Listed below are 6 crystals of space group C2 that contain boron. Their lattice parameter a, band gap on the k-point mesh, net spin moment per atom and formation energy were calculated in VASP with PBE+U. A gap below 0.1 eV counts as zero.

```
crystal      a (Å)  gap on the k-point mesh (eV)  net moment per atom (μB)  formation energy (eV/atom)
SrCo2B2O7    8.636                           1.7                      0.00                       -2.32
BaCo2B2O7    8.854                           1.6                      0.00                       -2.31
SrV3B4O12    7.640                           0.2                      0.05                       -2.79
K2MnB4O9     8.642                           0.9                      0.19                       -2.52
LaFe3B4O12   7.621                           2.4                      0.25                       -2.59
Eu2Os3B5    10.823                           0.0                      1.40                       -0.34
```

Mostly, a crystal with a higher formation energy also has a larger lattice parameter a. For SrCo2B2O7 the formation energy is higher than for K2MnB4O9 (-2.32 eV/atom, -2.52 eV/atom), but the lattice parameter a is smaller (8.636 Å, 8.642 Å). Lattice parameter a ranges from 7.621 Å for LaFe3B4O12 to 10.823 Å for Eu2Os3B5.